# Point defects in crystals that contain oxygen compared by gap between filled and empty levels and maximum atomic spin moment

HSEsol calculations in the unnamed plane-wave code gave the gap between filled and empty levels and maximum atomic spin moment listed here for 9 point defects in crystals that contain oxygen. Before these calculations, the structures were relaxed using PBEsol.

<table>
<tr><th>crystal</th><th>crystal structure</th><th>defect</th><th>gap between filled and empty levels (eV)</th><th>max. spin moment of an atom (μB)</th></tr>
<tr><td>MnCr2O4</td><td>spinel</td><td>O vacancy (site 2 of 2), cell of 27 atoms</td><td>2.534</td><td>4.1</td></tr>
<tr><td>CaSO4</td><td>Pmn2_1</td><td>S vacancy, cell of 23 atoms</td><td>3.174</td><td>1.7</td></tr>
<tr><td>ZnGa2O4</td><td>spinel</td><td>Zn vacancy, cell of 27 atoms</td><td>1.041</td><td>0.5</td></tr>
<tr><td>ZrTiO4</td><td>Pmc2_1</td><td>P-doped, cell of 24 atoms</td><td>1.683</td><td>0.4</td></tr>
<tr><td>HfO2</td><td>Pca2_1</td><td>Cu-doped, cell of 24 atoms</td><td>1.232</td><td>0.4</td></tr>
<tr><td>SrSc2ZrO6</td><td>Pmc2_1</td><td>Sc interstitial, cell of 41 atoms</td><td>0.786</td><td>0.3</td></tr>
<tr><td>AlGaO3</td><td>R32</td><td>Hg-doped, cell of 40 atoms</td><td>0.000</td><td>0.2</td></tr>
<tr><td>SnSeO4</td><td>Pnma</td><td>In-doped, cell of 24 atoms</td><td>1.296</td><td>0.2</td></tr>
<tr><td>La5YO9</td><td>Cm</td><td>Li interstitial, cell of 31 atoms</td><td>0.827</td><td>0.0</td></tr>
</table>

Crystals with a larger maximum atomic spin moment mostly have a larger gap between filled and empty levels as well. The trend fails for the Zn vacancy in ZnGa2O4 against In-doped SnSeO4. With the larger maximum atomic spin moment (0.5 μB against 0.2 μB), the Zn vacancy in ZnGa2O4 has the smaller gap between filled and empty levels (1.041 eV against 1.296 eV). The gap between filled and empty levels ranges from 0.000 eV for Hg-doped AlGaO3 to 3.174 eV for the S vacancy in CaSO4.